Calculated mean nearest-neighbour distance, band gap and density of crystals that contain aluminium

In this example, 9 crystals that contain aluminium are compared. Their mean nearest-neighbour distance, band gap and density were calculated with PBE+D3(BJ)-ATM, using the unnamed code. The mean atomic mass is not calculated in the same way as the other columns. It is obtained from the formula alone.

```
crystal        structure  mean nearest-neighbour distance (Å)  band gap (eV)  mean atomic mass (u)  density (g/cm³)
AlAu2             I4/mmm                                2.728           0.00                 140.3           14.268
AlSb         zinc blende                                2.665           1.22                  74.4            4.237
GaAlSb2            P-4m2                                2.661           0.45                  85.1            4.868
AlAs            wurtzite                                2.453           1.71                  51.0            3.713
AlGaIn2AsP3           Cm                                2.434           0.99                  61.8            4.372
Al2In2AsP3          Cmm2                                2.433           1.28                  56.4            4.003
Al2GaInN4          P-6m2                                1.998           1.36                  36.8            5.234
AlN             P6_3/mmc                                1.903           3.42                  20.5            3.488
AlN          zinc blende                                1.895           3.32                  20.5            3.251
```

For AlAu2, the mean nearest-neighbour distance is largest in the table, at 2.728 Å. For AlN (zinc blende), it is smallest, at 1.895 Å. A larger mean nearest-neighbour distance mostly goes with a higher mean atomic mass in this table, but not in every case. The trend does not hold everywhere. Compared with GaAlSb2, AlSb has a larger mean nearest-neighbour distance (2.665 Å against 2.661 Å), but its mean atomic mass is lower (74.4 u against 85.1 u).